### Calculated defect formation energy and density of states near the Fermi level of point defects in crystals that contain lithium

The table lists defect formation energy and density of states near the Fermi level for 8 point defects in crystals that contain lithium, calculated with PBEsol in the unnamed code.

```
crystal,crystal structure,defect,defect formation energy (eV),DOS within 0.4 eV of the Fermi level (states/eV per atom)
Li7Sn2,Cmmm,"Li vacancy (site 1 of 6), cell of 35 atoms",0.31,0.2
LiAlSi,P4/nmm,"Li-on-Si antisite, cell of 24 atoms",0.71,0.2
Li4InAg2Bi,R3m,"Li-on-Ag antisite (next to 1 Bi, 3 In and 10 Li), cell of 32 atoms",0.04,0.3
LiHg3,P6_3/mmc,"H interstitial, +1.2% biaxial strain in the (0001) plane, cell of 25 atoms",1.19,0.3
LiZn3CdPt3,P-4m2,"Zn vacancy (next to 4 Cd, 4 Pt and 4 Zn), cell of 31 atoms",0.70,0.3
Li6ZnAg,R-3m,"Li-on-Ag antisite, cell of 32 atoms",0.60,0.4
Li,bcc,"H interstitial, cell of 55 atoms",-0.61,0.5
LiAlNi4Se8,F-43m,"Se-on-Ni antisite, cell of 28 atoms",1.54,0.6
```

No clear link between the density of states near the Fermi level and the defect formation energy appears here. All defects are neutral. Their energies refer to atoms exchanged with the pure elements.